# The density of states near the Fermi level and Fermi velocity of crystals of space group Pmmm that contain gallium

The table covers 7 crystals of space group Pmmm that contain gallium. Its columns give the density of states near the Fermi level and Fermi velocity, as calculated with PBE in SIESTA 5.4.2. All structures were first relaxed with PBEsol. The values were then calculated on these structures.

| crystal | DOS within 0.2 eV of the Fermi level (states/eV per atom) | mean Fermi velocity (×10⁵ m/s) |
|---|---|---|
| GaCu3 | 0.295 | 9.99 |
| Ta2AlGa | 0.381 | 5.80 |
| Nb2GaRh | 0.600 | 4.88 |
| Hf2GaRh | 0.831 | 3.92 |
| Zr2GaRh | 0.885 | 3.66 |
| Ti2AlGa | 0.802 | 3.31 |
| Ti2GaRh | 1.002 | 2.88 |

The table shows a tendency. The higher the density of states near the Fermi level, the lower the Fermi velocity, in most cases. The tendency does not hold for Hf2GaRh and Ti2AlGa. The density of states near the Fermi level of Hf2GaRh is higher: 0.831 states/eV per atom against 0.802 states/eV per atom. But its Fermi velocity is higher: 3.92 ×10⁵ m/s against 3.31 ×10⁵ m/s. The table holds 4 crystals that contain rhodium. The mean Fermi velocity is 3.83 ×10⁵ m/s for these and 6.37 ×10⁵ m/s for the rest. The Fermi velocity ranges from 2.88 ×10⁵ m/s for Ti2GaRh to 9.99 ×10⁵ m/s for GaCu3.